## Calculated work function and density of states near the Fermi level for films with (001) faces

The table lists the work function and density of states near the Fermi level of 12 films with (001) faces, calculated with optB88-vdW in SIESTA 5.4.2. The structures used here come from an earlier relaxation with PBEsol.

| crystal | crystal structure | film | work function (eV) | DOS within 0.2 eV of the Fermi level (states/eV per atom) |
|---|---|---|---|---|
| MnFeCo4(001) | – | 8 Å, Mn at the surface | 4.7 | 1.156 |
| Fe2CoPd(001) | Cmcm | 6.1 Å | 4.7 | 1.056 |
| FeNi2(001) | P2/m | 18.1 Å | 4.9 | 0.972 |
| TiCu6Sn(001) | – | 10 Å, Ti at the surface | 3.7 | 0.721 |
| HfNbN2(001) | Pmmn | 5.3 Å | 3.2 | 0.630 |
| Ta2NbGe6(001) | C222 | 20.3 Å | 4.4 | 0.566 |
| CaZnAg(001) | C2/m | 15.9 Å | 2.3 | 0.513 |
| FeTe2(001) | Pnnm | 7.7 Å | 4.6 | 0.400 |
| Ge3Sn4(001) | C2/m | 6.1 Å | 4.0 | 0.369 |
| Cu3Sn(001) | – | 10 Å, Sn at the surface | 4.4 | 0.365 |
| InCu6Sn(001) | – | 10 Å, In at the surface | 4.4 | 0.319 |
| SiP2(001) | Pa-3 | 11.4 Å | 5.1 | 0.080 |

Of the crystals listed, MnFeCo4(001) has the highest density of states near the Fermi level, 1.156 states/eV per atom, and SiP2(001) has the lowest, 0.080 states/eV per atom. The table shows no clear relation between density of states near the Fermi level and work function. Among the 4 crystals that contain iron, the density of states near the Fermi level averages 0.896 states/eV per atom, and among the others it averages 0.445 states/eV per atom.